Table of minimum direct gaps for crystals that contain selenium

Calculations with WC in GPAW gave the minimum direct gaps shown here for 13 crystals that contain selenium. All structures had been relaxed with PBEsol before these calculations. Mean atomic masses are taken from the formulas, not from the calculations.

| crystal | structure | mean atomic mass (u) | minimum direct gap (eV) |
|---|---|---|---|
| Mg2Zn2SeS3 | P3m1 | 44 | 1.7 |
| Y2SeO2 | I4/mmm | 58 | 2.5 |
| Zn3CdSeS3 | Pm | 60 | 1.5 |
| Sr3SeS2 | P-3m1 | 68 | 2.6 |
| LiInSe2 | I-42d | 70 | 1.6 |
| Mg5Te4Se | I-4 | 71 | 2.3 |
| Cd6SeS5 | P3m1 | 76 | 0.6 |
| Ba3SeS2 | P-3m1 | 93 | 2.0 |
| MgCdHgSe3 | P3m1 | 96 | 0.2 |
| Zn3HgTe2Se2 | Pmm2 | 101 | 0.3 |
| Zn5PbTe5Se | P3m1 | 104 | 0.2 |
| Cd3Te2Se | I-4m2 | 112 | 0.5 |
| Hg3AsSe4I | P6_3mc | 124 | 1.2 |

Mean minimum direct gap: 0.6 eV for the 3 crystals that contain mercury, 1.6 eV for the rest. A higher mean atomic mass mostly goes with a smaller minimum direct gap in this set. The tendency does not hold in every case. Compare Hg3AsSe4I and MgCdHgSe3: the former has the higher mean atomic mass (124 u against 96 u), but its minimum direct gap is larger (1.2 eV against 0.2 eV). Not all of the crystals listed are necessarily obtainable, and calculations of this kind cannot decide this. Some exist only on paper.